Table of elastic constant C12, Poisson's ratio and transverse speed of sound for crystals that contain oxygen

Data: elastic constant C12, Poisson's ratio and transverse speed of sound of 11 crystals that contain oxygen, each value calculated in MACE 0.3.16 with MACE-MPA-0.

| crystal | structure | C12 (GPa) | Poisson's ratio | transverse speed of sound (km/s) |
|---|---|---|---|---|
| Sr2HfTiO6 | P4/m | 86.0 | 0.243 | 4.0 |
| TiZn2GeO6 | R3 | 146.0 | 0.300 | 3.8 |
| LaSc3O6 | R3 | 125.0 | 0.293 | 3.7 |
| Mg4SiGeO8 | I-4 | 80.4 | 0.305 | 3.6 |
| Ti3VO6 | R3 | 167.5 | 0.373 | 3.6 |
| NaLuO2 | I4_1/amd | 99.3 | 0.232 | 3.0 |
| MgGeSn2O6 | R3 | 133.6 | 0.351 | 2.7 |
| Sc2CdSi2O8 | P-3c1 | 63.5 | 0.375 | 2.6 |
| Ca2Zn3O5 | R3m | 77.1 | 0.404 | 2.2 |
| InAuO2 | R-3m | 66.5 | 0.345 | 2.0 |
| Ba3GaO5 | I4/mcm | 50.7 | 0.351 | 1.9 |

Crystals with a higher elastic constant C12 mostly have a higher transverse speed of sound as well. An exception: Ti3VO6, with a higher elastic constant C12 than Sr2HfTiO6 (167.5 GPa against 86.0 GPa), has a transverse speed of sound of 3.6 km/s, which is lower than the 4.0 km/s of Sr2HfTiO6.